### Calculated electron affinity, ionisation energy and band gap for films that contain tellurium

For 18 films that contain tellurium we have calculated the electron affinity, ionisation energy and band gap with SCAN, and the runs were done in VASP 6.6.1. The results are tabulated below. Before these calculations, all structures were relaxed with r2SCAN.

| crystal | crystal structure | film | electron affinity (eV) | ionisation energy (eV) | band gap (eV) |
|---|---|---|---|---|---|
| MgTe(10-10) | wurtzite | 15.8 Å | 3.075 | 6.1 | 2.984 |
| Cs2TeI6(111) | Fm-3m | 20.1 Å | 4.317 | 6.0 | 1.663 |
| Cd2TeSe(11-20) | P3m1 | 4.4 Å | 3.464 | 5.9 | 2.479 |
| Cd2HgTeS2(11-20) | P3m1 | 4.3 Å | 3.883 | 5.8 | 1.962 |
| MgCdTe2(11-20) | R3m | 11.4 Å | 3.638 | 5.8 | 2.112 |
| Zn2TeS(11-20) | R3m | 6.1 Å | 3.581 | 5.7 | 2.162 |
| ZnHgTeSe(11-20) | P3m1 | 6.5 Å | 4.183 | 5.7 | 1.531 |
| CdTe(11-20) | wurtzite | 6.9 Å | 3.601 | 5.7 | 2.077 |
| MgZn2Te3(11-20) | P3m1 | 8.7 Å | 3.251 | 5.6 | 2.378 |
| Cd2HgTe2Se(11-20) | P3m1 | 9.0 Å | 4.290 | 5.5 | 1.182 |
| NaLaTe2(10-10) | R-3m | 7.9 Å | 3.568 | 5.5 | 1.903 |
| Hg3TeS2(11-20) | P3m1 | 8.8 Å | 4.599 | 5.4 | 0.841 |
| Cd2HgTe2S(010) | Imm2 | 8.9 Å | 4.259 | 5.3 | 1.089 |
| BaTeO3(001) | P2_1/m | 13.5 Å | 2.324 | 5.3 | 3.007 |
| Ag4TeSe(010) | Pc | 8.7 Å | 4.267 | 5.0 | 0.729 |
| SrTe(001) | rock salt | 13.4 Å | 2.465 | 4.7 | 2.269 |
| CdPb4Te4S(11-20) | R3m | 6.6 Å | 4.317 | 4.7 | 0.410 |
| Ge2Sb2Te5(010) | Cm | 12.0 Å | 4.139 | 4.6 | 0.487 |

Of the crystals listed, Hg3TeS2(11-20) has the largest electron affinity, at 4.599 eV, whilst BaTeO3(001) has the smallest, at 2.324 eV. By and large, the electron affinity falls as the band gap rises. Crystals whose band gap is larger tend to have an electron affinity that is smaller. Compare Cs2TeI6(111) and Ge2Sb2Te5(010). Although Cs2TeI6(111) has the larger band gap (1.663 eV, with 0.487 eV for Ge2Sb2Te5(010)), its electron affinity is larger, at 4.317 eV against 4.139 eV.